Calculated minimum direct gap, volume per atom and density of crystals of two elements

Below are 6 crystals of two elements with their minimum direct gap, volume per atom and density. The values come from calculations with r2SCAN, run in VASP. The column for mean atomic mass follows directly from each formula.

```
crystal           minimum direct gap (eV)  volume per atom (Å³)  mean atomic mass (u)  density (g/cm³)
Si9Ge (I-4)                          1.50                20.345                    33             2.66
InP (R-3m)                           0.95                25.899                    73             4.67
GeC (Iba2)                           0.81                11.581                    42             6.07
OsS2 (Pa-3)                          0.49                14.986                    85             9.39
PdSb2 (C2/c)                         0.42                26.006                   117             7.45
Ga3Ir (P4_2/mnm)                     0.18                17.600                   100             9.47
```

Crystals with a larger minimum direct gap mostly have a lower density. OsS2 is an exception. Its minimum direct gap is larger than that of PdSb2 (0.49 eV against 0.42 eV). But its density is higher: 9.39 g/cm³ against 7.45 g/cm³.